## Listing of distance to the site's neighbours and substitution energy for oxygen-doped crystals that contain nitrogen

All values below come from MACE-MPA-0 calculations in MACE and give the distance to the site's neighbours and substitution energy of 18 oxygen-doped crystals that contain nitrogen.

| crystal | crystal structure | defect | mean distance to neighbours (Å) | substitution energy (eV) |
|---|---|---|---|---|
| Nb4N3 | I4/mmm | O-doped, cell of 35 atoms | 2.28 | -0.5 |
| TaNb3N4 | Cm | O-doped, cell of 24 atoms | 2.26 | -0.6 |
| HfTaNb2N4 | P3m1 | O-doped, cell of 32 atoms | 2.27 | -1.0 |
| Ti2AlN | P6_3/mmc | O-doped, cell of 32 atoms | 2.12 | -1.2 |
| Al5GaAs2N4 | P3m1 | O-doped, cell of 48 atoms | 2.07 | -1.3 |
| Ti3Zn3N | Fd-3m | O-doped, cell of 28 atoms | 2.18 | -1.4 |
| ZrN | NiAs type | O-doped, cell of 36 atoms | 2.36 | -1.8 |
| Zr4C3N | R-3m | O-doped, cell of 32 atoms | 2.40 | -1.8 |
| TaNbCN | P3m1 | O-doped, cell of 32 atoms | 2.29 | -1.9 |
| AlGaPN | P3m1 | O-doped, cell of 36 atoms | 2.11 | -1.9 |
| AlN | wurtzite | O-doped, +0.75% biaxial strain in the (0001) plane, cell of 36 atoms | 1.99 | -2.0 |
| GaAl3N4 | Pm | O-doped, cell of 32 atoms | 2.02 | -2.0 |
| Al2GaN3 | P3m1 | O-doped, cell of 48 atoms | 2.00 | -2.1 |
| AlGa5P3N3 | P3m1 | O-doped, cell of 36 atoms | 2.24 | -2.3 |
| YScAl4N6 | Cm | O-doped, cell of 36 atoms | 2.03 | -2.3 |
| Al4GaInN6 | Cm | O-doped, cell of 48 atoms | 2.03 | -2.4 |
| InBSbN | R3m | O-doped, cell of 28 atoms | 1.47 | -2.5 |
| Mg2SiSnN4 | I-4 | O-doped, cell of 32 atoms | 1.83 | -2.7 |

Of all entries, O-doped InBSbN shows the smallest distance to the site's neighbours, 1.47 Å, and O-doped Zr4C3N the largest distance to the site's neighbours, 2.40 Å. As a rule, where the distance to the site's neighbours is larger, the substitution energy is higher too. Compare O-doped TaNbCN with O-doped Ti2AlN: the distance to the site's neighbours of O-doped TaNbCN is larger at 2.29 Å (against 2.12 Å), but its substitution energy of -1.9 eV is lower than the -1.2 eV of O-doped Ti2AlN. Compare O-doped HfTaNb2N4 and O-doped AlGa5P3N3. Their distances to the site's neighbours nearly match at 2.27 Å and 2.24 Å, while their substitution energies stand clearly apart at -1.0 eV and -2.3 eV. Averaged over the 4 crystals that contain niobium, the distance to the site's neighbours is 2.27 Å. The others average 2.06 Å. These are neutral defects. Their energies count atoms as exchanged with the pure elements.